**Calculation of band gap, formation energy and mean nearest-neighbour distance for crystals that contain phosphorus**

For 17 crystals that contain phosphorus, the band gap, formation energy and mean nearest-neighbour distance were calculated with LAK using VASP 6.6.1, and the values are given below.

| crystal | structure | band gap (eV) | formation energy (eV/atom) | mean nearest-neighbour distance (Å) |
|---|---|---|---|---|
| NbPO5 | P4/nmm | 3.739 | −2.8206 | 1.590 |
| TaNbP2O10 | P4mm | 3.720 | −2.8652 | 1.598 |
| Mg2P2O7 | C2/m | 6.362 | −2.8500 | 1.620 |
| Ga2PN | P-4m2 | 0.286 | −0.3805 | 2.131 |
| In2PN | P-4m2 | 0.000 | −0.1707 | 2.334 |
| V2SiP2S2 | P-6m2 | 0.000 | −0.3334 | 2.346 |
| Al3GaAs2P2 | Pm | 2.186 | −0.6260 | 2.404 |
| V2WP3 | P-62c | 0.000 | −0.6593 | 2.417 |
| Ga3InP4 | P-4m2 | 2.043 | −0.5318 | 2.421 |
| Al4P3N | Pm-3m | 0.000 | −0.1440 | 2.425 |
| AlGaIn2AsP3 | Amm2 | 1.400 | −0.5144 | 2.463 |
| Ga3SbAsP | P3m1 | 0.000 | −0.3800 | 2.482 |
| AlP | NiAs type | 0.000 | −0.3516 | 2.517 |
| AlInSbP | P3m1 | 0.590 | −0.3755 | 2.519 |
| Al2AsP | P-6m2 | 0.000 | −0.2361 | 2.566 |
| Cd2SnPbP4 | I-4 | 0.364 | −0.1137 | 2.583 |
| In2BiP | R3m | 0.000 | −0.1971 | 2.704 |

The mean nearest-neighbour distance ranges from 1.590 Å for NbPO5 to 2.704 Å for In2BiP. Crystals with a larger mean nearest-neighbour distance tend to have a higher formation energy as well.

Against the trend, a larger mean nearest-neighbour distance is found for AlGaIn2AsP3 than for In2PN (2.463 Å and 2.334 Å), whereas the formation energy of AlGaIn2AsP3 is lower: −0.5144 eV/atom, compared with −0.1707 eV/atom. A deviation of the same kind is observed for V2WP3 relative to Ga2PN. The mean nearest-neighbour distance of V2WP3 is larger, at 2.417 Å against 2.131 Å, but a lower formation energy is obtained for it (−0.6593 eV/atom against −0.3805 eV/atom). It should be kept in mind that the possibility of making all of these crystals is not shown by such calculations. Some of them exist only on paper.